### Calculated values: ionisation energy, electron affinity and band gap of films with (10-10) faces

Calculation setup: PBEsol, code Quantum ESPRESSO 7.5. The table gives ionisation energy, electron affinity and band gap for 11 films with (10-10) faces.

| crystal | crystal structure | film | ionisation energy (eV) | electron affinity (eV) | band gap (eV) |
|---|---|---|---|---|---|
| Li2ZrF6(10-10) | P-31m | 8.6 Å | 8.82 | 1.96 | 6.9 |
| BeO(10-10) | wurtzite | 4.7 Å | 6.95 | 1.47 | 5.5 |
| K2Ge2Pb2O7(10-10) | P-3 | 10.0 Å | 4.71 | 2.24 | 2.5 |
| SiC(10-10) | wurtzite | 16.0 Å, H-capped | 4.92 | 2.56 | 2.4 |
| ScAl2N3(10-10) | – | 8 Å, Sc at the surface | 3.68 | 1.94 | 1.7 |
| GaN(10-10) | wurtzite | 13.8 Å | 5.75 | 4.11 | 1.6 |
| Ge(10-10) | R-3 | 6.4 Å, H-capped | 4.80 | 3.91 | 0.9 |
| GaAs(10-10) | wurtzite | 13.8 Å | 4.88 | 4.10 | 0.8 |
| GaInCu2O4(10-10) | P-3m1 | 13.6 Å | 5.05 | 4.67 | 0.4 |
| Ga2InN3(10-10) | – | 8 Å, In at the surface | 4.81 | 4.52 | 0.3 |
| Ga3SbAs2(10-10) | – | 10 Å, Sb at the surface | 4.16 | 3.95 | 0.2 |

Band gap ranges from 0.2 eV for Ga3SbAs2(10-10) to 6.9 eV for Li2ZrF6(10-10). Crystals with a larger electron affinity tend to have a smaller band gap, though not without exceptions. K2Ge2Pb2O7(10-10) and ScAl2N3(10-10) do not fit the tendency. The electron affinity of K2Ge2Pb2O7(10-10) is larger (2.24 eV against 1.94 eV), while its band gap is larger (2.5 eV against 1.7 eV). Another case of this kind concerns GaN(10-10) and Ga3SbAs2(10-10). Of the two, GaN(10-10) has the larger electron affinity, 4.11 eV as opposed to 3.95 eV, whereas its band gap is larger: 1.6 eV against 0.2 eV for Ga3SbAs2(10-10). With electron affinity at 1.96 eV and 1.94 eV, Li2ZrF6(10-10) and ScAl2N3(10-10) are almost equal there, yet their band gap differs: 6.9 eV against 1.7 eV. For the 5 entries that contain gallium, the average band gap comes to 0.7 eV, and for the remainder to 3.3 eV.